Calculated transverse speeds of sound of crystals that contain titanium

Values of transverse speeds of sound for 8 crystals that contain titanium are given below. They were calculated with LAMMPS 22 Jul 2025 at the MEAM level. A note on the mass column. No calculation is needed for it. It comes from the chemical formula alone.

| crystal | structure | transverse speed of sound (km/s) | mean atomic mass (u) |
|---|---|---|---|
| Ti5Co11 | P4mm | 2.975 | 55.47 |
| TiAl4Ni | Amm2 | 3.503 | 35.75 |
| TiNi | CsCl type | 2.897 | 53.28 |
| TiV | R-3m | 2.236 | 49.40 |
| TiNi3 | Cu3Au type | 3.067 | 55.99 |
| Ti3Ni5 | Amm2 | 2.879 | 54.63 |
| Ti7V | P-6m2 | 3.002 | 48.25 |
| TiCo | CsCl type | 3.942 | 53.40 |

Now compare mean atomic mass and transverse speed of sound. In this table there is no clear relation between them. A similar mean atomic mass does not mean a similar transverse speed of sound. TiNi and TiCo show this. The mean atomic mass is 53.28 u against 53.40 u, but the transverse speed of sound is 2.897 km/s against 3.942 km/s.